## How crystals that contain phosphorus compare: band gap and effective electron mass

Below are calculated band gap and effective electron mass for 9 crystals that contain phosphorus. The calculations used AM05 and ran in Quantum ESPRESSO. The atom positions and cell shapes come from an earlier relaxation with PBEsol. The mean atomic mass is bookkeeping. It follows from the formula of each crystal.

| crystal | structure | band gap (eV) | mean atomic mass (u) | electron mass (mₑ) |
|---|---|---|---|---|
| NaLi5P2 | P3m1 | 0.9 | 15 | 0.346 |
| AlGa4P5 | R3m | 1.5 | 46 | 0.346 |
| In4AsP3 | Cm | 0.3 | 78 | 0.027 |
| Ca3P2 | P-3m1 | 0.9 | 36 | 0.597 |
| AsP2N5 | Cm | 2.4 | 26 | 0.808 |
| P3N5 | Imm2 | 2.5 | 20 | 0.814 |
| Mg3P2 | P-3m1 | 1.1 | 27 | 0.334 |
| K4AgAuP2 | C2/m | 1.0 | 65 | 0.295 |
| AlInAsP | R3m | 0.8 | 62 | 0.080 |

The effective electron mass ranges from 0.027 mₑ for In4AsP3 up to 0.814 mₑ for P3N5. There is a clear trend. A larger effective electron mass tends to come with a lower mean atomic mass. A few crystals may break it. Not every crystal fits. AsP2N5 has a larger effective electron mass than NaLi5P2, 0.808 mₑ against 0.346 mₑ. Yet its mean atomic mass is higher, 26 u against 15 u.